### Table of formation energies for crystals that contain carbon

I calculated the formation energies of 10 crystals that contain carbon with LDA, using VASP, and put the results in the table below. The average atomic mass is fixed by the formula, so it doesn't depend on the calculations.

<table>
<tr><th>crystal</th><th>structure</th><th>mean atomic mass (u)</th><th>formation energy (eV/atom)</th></tr>
<tr><td>GePb6C5</td><td>P3m1</td><td>114.7</td><td>1.35</td></tr>
<tr><td>TaSiC2</td><td>Pm</td><td>58.3</td><td>0.07</td></tr>
<tr><td>Si5Ge2PbC4</td><td>R3</td><td>45.1</td><td>0.37</td></tr>
<tr><td>Ge7C</td><td>R3</td><td>65.1</td><td>0.36</td></tr>
<tr><td>NbWCN</td><td>Fdd2</td><td>75.7</td><td>-0.81</td></tr>
<tr><td>Ge3C</td><td>R3m</td><td>57.5</td><td>0.57</td></tr>
<tr><td>Ta2Nb4C3</td><td>Cm</td><td>85.5</td><td>-0.57</td></tr>
<tr><td>Zr6C5N</td><td>C2/m</td><td>51.8</td><td>-1.17</td></tr>
<tr><td>NbSi7C8</td><td>P3m1</td><td>24.1</td><td>-0.15</td></tr>
<tr><td>SiGe2C</td><td>R3m</td><td>46.3</td><td>0.53</td></tr>
</table>

- As far as I can tell, the mean atomic mass doesn't follow the formation energy here, in either direction.
- Of all the entries, GePb6C5 comes out with the highest formation energy (1.35 eV/atom), while the lowest formation energy belongs to Zr6C5N (-1.17 eV/atom).
- Averaged over the 5 crystals that contain germanium, the formation energy is 0.64 eV/atom. For the rest it is -0.53 eV/atom.